The 11 crystals that contain silicon below are listed with their maximum zone-centre phonon frequency without LO shift, formation energy and minimum optical phonon frequency, computed by PET-MAD-S 1.6 in UPET. The mean atomic mass is fixed by the formula and does not depend on the calculations.

<table>
<tr><th>crystal</th><th>structure</th><th>mean atomic mass (u)</th><th>max. phonon at Γ, no LO shift (cm⁻¹)</th><th>formation energy (eV/atom)</th><th>min. optical phonon at Γ (cm⁻¹)</th></tr>
<tr><td>HfTa3Si4</td><td>Pm</td><td>104.2</td><td>467.09</td><td>−0.5855</td><td>112.1</td></tr>
<tr><td>HfSiSnC</td><td>P3m1</td><td>84.3</td><td>842.70</td><td>0.6247</td><td>−88.6</td></tr>
<tr><td>ZrSiGe2</td><td>R3m</td><td>66.1</td><td>341.81</td><td>0.2548</td><td>−35.1</td></tr>
<tr><td>Si2GeSn</td><td>Pmm2</td><td>61.9</td><td>453.47</td><td>0.0978</td><td>89.9</td></tr>
<tr><td>Si6SnPb</td><td>R3m</td><td>61.8</td><td>455.60</td><td>0.2189</td><td>69.7</td></tr>
<tr><td>Na2CdSi</td><td>F-43m</td><td>46.6</td><td>217.20</td><td>−0.0247</td><td>135.1</td></tr>
<tr><td>HfTi7Si8</td><td>Pmmm</td><td>46.1</td><td>393.27</td><td>−0.5181</td><td>12.6</td></tr>
<tr><td>TiNbV2Si4</td><td>Pmm2</td><td>44.4</td><td>436.34</td><td>−0.3448</td><td>−58.5</td></tr>
<tr><td>ZnSiN2</td><td>P-6m2</td><td>30.4</td><td>732.88</td><td>0.3202</td><td>−187.2</td></tr>
<tr><td>TiSiN</td><td>I-4m2</td><td>30.0</td><td>657.97</td><td>−0.5915</td><td>−380.6</td></tr>
<tr><td>SiPbB12</td><td>P4/mmm</td><td>26.1</td><td>1311.52</td><td>0.2969</td><td>−228.0</td></tr>
</table>

- No crystal in the table exceeds Na2CdSi in minimum optical phonon frequency (135.1 cm⁻¹), and none falls below TiSiN (−380.6 cm⁻¹).
- Crystals with a higher minimum optical phonon frequency tend to have a lower maximum zone-centre phonon frequency without LO shift.
- A deviation: HfTa3Si4 has minimum optical phonon frequency 112.1 cm⁻¹ and maximum zone-centre phonon frequency without LO shift 467.09 cm⁻¹, while ZrSiGe2 has minimum optical phonon frequency −35.1 cm⁻¹ and maximum zone-centre phonon frequency without LO shift 341.81 cm⁻¹. Although the minimum optical phonon frequency of HfTa3Si4 is higher, its maximum zone-centre phonon frequency without LO shift is higher.

In the table of phonon frequencies, negative values denote imaginary frequencies. An imaginary frequency indicates that the structure is not stable in this form.